Calculated effective electron mass and band gap for crystals that contain bromine

We use FLEUR MaX-R8.1 with WC to calculate the effective electron mass and band gap of 9 crystals that contain bromine. The table shows the results. The crystal structures come from an earlier relaxation with PBEsol. We do not calculate the mean atomic mass. We take it from the formula of each crystal.

| crystal | structure | mean atomic mass (u) | electron mass (mₑ) | band gap (eV) |
|---|---|---|---|---|
| LiBr | wurtzite | 43 | 0.39 | 4.8 |
| K4BrCl3 | R-3m | 43 | 0.42 | 4.6 |
| Cs2BrCl | R-3m | 95 | 0.39 | 4.6 |
| CsBr | CsCl type | 106 | 0.30 | 4.5 |
| RbCaBr3 | cubic perovskite | 73 | 0.35 | 4.1 |
| CsKIBr | P4mm | 95 | 0.36 | 4.0 |
| KBr | CsCl type | 60 | 0.32 | 4.0 |
| K4I2BrCl | I4/mmm | 66 | 0.32 | 3.6 |
| RbCdBr3 | cubic perovskite | 88 | 0.15 | 0.7 |

Of all the crystals here, LiBr shows the largest band gap, at 4.8 eV, while RbCdBr3 shows the smallest band gap, at 0.7 eV. The effective electron mass and the band gap mostly rise together: a larger effective electron mass usually comes with a larger band gap. Compared with CsBr, CsKIBr goes against the trend. It has a larger effective electron mass, 0.36 mₑ instead of 0.30 mₑ, and still its band gap of 4.0 eV is smaller than the 4.5 eV of CsBr.